For 6 sheets that contain scandium, the electron affinity, energy above the bulk and ionisation energy were calculated in GPAW with PBE+D3(BJ), and the table collects the results.

```
crystal                form  electron affinity (eV)  energy above the bulk (J/m²)  ionisation energy (eV)
YScCl6         single layer                     4.1                          0.17                     8.2
ScAgP2S6           2 layers                     4.2                          0.34                     6.1
Sc2Sb2Te3S3        2 layers                     4.3                          0.38                     5.0
ScBi2SbTe4Se2      2 layers                     4.5                          0.41                     5.2
ScSbTe2Se      single layer                     4.6                          0.43                     4.8
ScAgBr4            2 layers                     4.6                          0.23                     6.0
```

At the top of the range in energy above the bulk stood ScSbTe2Se with 0.43 J/m², and at the bottom YScCl6 with 0.17 J/m². A higher energy above the bulk tended to go with a lower ionisation energy. ScAgP2S6 and ScAgBr4 went against this. ScAgP2S6 had the higher energy above the bulk, 0.34 J/m² against 0.23 J/m², but its ionisation energy, 6.1 eV, was higher than the 6.0 eV of ScAgBr4. Across the table, the 3 crystals that contain tellurium had a mean energy above the bulk of 0.41 J/m², and the others one of 0.25 J/m².